Below are the band gap and bulk modulus for 9 crystals of three elements, calculated with RPBE as implemented in the unnamed plane-wave code. The mean atomic mass given in the table is derived from the formula alone.

```
crystal,structure,mean atomic mass (u),band gap (eV),bulk modulus (GPa)
KMgF3,cubic perovskite,24.1,7.62,57
MgAl2O4,spinel,20.3,5.04,171
ZnAl2O4,spinel,26.2,3.78,176
LaAlO3,cubic perovskite,42.8,3.56,179
MgO2H2,P-3m1,11.7,3.42,2
CsPbBr3,cubic perovskite,116.0,2.09,16
CsPbI3,cubic perovskite,144.2,1.73,12
PbTiO3,cubic perovskite,60.6,1.71,159
LiInTe2,chalcopyrite,94.2,1.39,21
```

There is a general tendency for the band gap to be smaller where the mean atomic mass is higher, with some exceptions. The trend breaks for KMgF3 relative to MgO2H2, where a higher mean atomic mass (24.1 u rather than 11.7 u) comes with a band gap that is larger, namely 7.62 eV rather than 3.42 eV.

Likewise, the mean atomic mass of CsPbBr3 is higher than that of PbTiO3 (116.0 u compared with 60.6 u), although its band gap (2.09 eV) is larger than the 1.71 eV found for PbTiO3. The 3 crystals that contain magnesium have a mean band gap of 5.36 eV, against 2.38 eV for the rest.